### Computed maximum atomic spin moment and maximum gap near the Fermi level for point defects in crystals that contain niobium

For 6 point defects in crystals that contain niobium we calculated the maximum atomic spin moment and maximum gap near the Fermi level with r2SCAN+rVV10, using VASP. The results are collected in the table below. The geometries were taken from earlier relaxations performed with r2SCAN.

| crystal | crystal structure | defect | max. spin moment of an atom (μB) | max. gap near the Fermi level (eV) |
|---|---|---|---|---|
| LiNbO3 | R3c | Pd-doped, cell of 40 atoms | 0.255 | 1.5 |
| K3NbO8 | I-42m | K vacancy (12-fold site), cell of 23 atoms | 0.112 | 3.1 |
| Nb4Ag2O11 | R3c | Cl-doped, cell of 34 atoms | 0.238 | 2.3 |
| Nb2O5 | Pbam | F interstitial, cell of 29 atoms | 0.733 | 1.8 |
| Ta2NbVO10 | Pm | 5% N | 0.545 | 0.5 |
| YNbO4 | C2/c | 12.5% N | 0.538 | 2.0 |

The largest maximum gap near the Fermi level in the table is that of the K vacancy in K3NbO8 (3.1 eV), and the smallest is that of Ta2NbVO10 with 5% N (0.5 eV). Crystals with a larger maximum atomic spin moment generally have a smaller maximum gap near the Fermi level. This tendency is not without exceptions. The F interstitial in Nb2O5 has a larger maximum atomic spin moment than Pd-doped LiNbO3 (0.733 μB against 0.255 μB), yet its maximum gap near the Fermi level is larger (1.8 eV against 1.5 eV). The maximum atomic spin moment of Ta2NbVO10 with 5% N (0.545 μB) is close to that of YNbO4 with 12.5% N (0.538 μB), whereas their maximum gaps near the Fermi level differ appreciably (0.5 eV and 2.0 eV).